**Calculated outward shift of the neighbours and maximum atomic spin moment of gallium vacancies**

Using PBEsol as implemented in Quantum ESPRESSO, the outward shift of the neighbours and maximum atomic spin moment were calculated for 13 gallium vacancies. The results are shown below.

| crystal | crystal structure | defect | mean outward shift of neighbours (Å) | max. spin moment of an atom (μB) |
|---|---|---|---|---|
| AlGaO3 | R3 | Ga vacancy (6-fold site), cell of 39 atoms | 0.1 | 0.253 |
| GaAlP2 | R3m | Ga vacancy, +4.5% biaxial strain in the (0001) plane, cell of 27 atoms | 0.1 | 0.280 |
| SrLaGaO4 | I4mm | Ga vacancy, cell of 34 atoms | 0.1 | 0.292 |
| Ga3InO6 | R3 | Ga vacancy (site 2 of 3), cell of 39 atoms | 0.2 | 0.333 |
| NbGaO4 | Pmc2_1 | Ga vacancy, cell of 23 atoms | -0.4 | 0.387 |
| Ga2O3 | R-3c | Ga vacancy, cell of 39 atoms | 0.2 | 0.388 |
| Al3GaO6 | R3 | Ga vacancy, cell of 39 atoms | 0.1 | 0.391 |
| GaInN2 | P-4m2 | Ga vacancy, cell of 31 atoms | 0.3 | 0.422 |
| GaAlN2 | P-4m2 | Ga vacancy, cell of 31 atoms | 0.2 | 0.442 |
| ScGa2InO6 | P-3m1 | Ga vacancy, cell of 29 atoms | 0.1 | 0.448 |
| GaN | wurtzite | Ga vacancy, cell of 35 atoms | 0.2 | 0.473 |
| Al2Ga2GeO8 | Cm | Ga vacancy (4-fold site), cell of 25 atoms | 0.1 | 0.579 |
| Mn6GaInC2 | Fm-3m | Ga vacancy, cell of 39 atoms | 0.1 | 1.859 |

In this table, the maximum atomic spin moment and the outward shift of the neighbours show no clear relation.